## Calculated values of Fermi velocity, formation energy, mean nearest-neighbour distance and maximum atomic spin moment for crystals of two elements

Using GPAW with PBEsol, I obtained the Fermi velocity, formation energy, mean nearest-neighbour distance and maximum atomic spin moment of 6 crystals of two elements, listed in the table below.

```
crystal    structure  mean Fermi velocity (×10⁵ m/s)  formation energy (eV/atom)  mean nearest-neighbour distance (Å)  max. spin moment of an atom (μB)
RhRu       CsCl type                             2.9                       0.553                                 2.62                             0.291
MoP      zinc blende                             2.6                       0.276                                 2.32                             0.716
VPd3      Cu3Au type                             2.2                      −0.247                                 2.72                             1.252
VMn          WC type                             2.6                       0.199                                 2.54                             1.275
CoAg3           Pmm2                             2.6                       0.327                                 2.73                             1.716
HfCr         WC type                             3.2                       0.529                                 2.78                             2.027
```

HfCr has the highest Fermi velocity in the table, at 3.2 ×10⁵ m/s, while the lowest Fermi velocity, 2.2 ×10⁵ m/s, belongs to VPd3. Crystals with a higher Fermi velocity tend to have a higher formation energy as well, although the trend is not without exceptions. The tendency does not hold for HfCr and RhRu. The Fermi velocity of HfCr is higher (3.2 ×10⁵ m/s, against 2.9 ×10⁵ m/s for RhRu). Its formation energy is lower (0.529 eV/atom, against 0.553 eV/atom).